**Densities of states near the Fermi level of crystals of space group Imm2**

Using CP2K 2026.2, the densities of states near the Fermi level were calculated at the LDA level for 10 crystals of space group Imm2, and the values are summarised in the following table. Structural relaxation had been performed separately, using PBEsol, before the properties were calculated. The mean atomic mass is not a calculated quantity but follows directly from the chemical formula.

\begin{tabular}{lrr}
\hline
crystal & mean atomic mass (u) & DOS within 0.2 eV of the Fermi level (states/eV per atom) \\
\hline
Ga3Bi2P & 109.68 & 0.1 \\
Tl2MoB2 & 105.27 & 0.4 \\
La2AlInSiGe & 86.72 & 0.2 \\
Ni4BiAs3 & 83.56 & 0.4 \\
TiMoSi2 & 50.00 & 0.4 \\
Ti2Mo2CN3 & 42.71 & 0.4 \\
Zr2Ti2VN5 & 39.92 & 0.5 \\
Al3CoNi & 39.71 & 0.6 \\
Si5Ge3C2 & 38.23 & 0.1 \\
Si9C & 26.48 & 0.0 \\
\hline
\end{tabular}

No clear relationship between the density of states near the Fermi level and the mean atomic mass is apparent in this table. Separating the table into the 4 crystals that contain silicon and the others gives mean densities of states near the Fermi level of 0.2 states/eV per atom and 0.4 states/eV per atom respectively. The calculations say nothing about the synthesisability of these crystals, some of which have been proposed only on paper.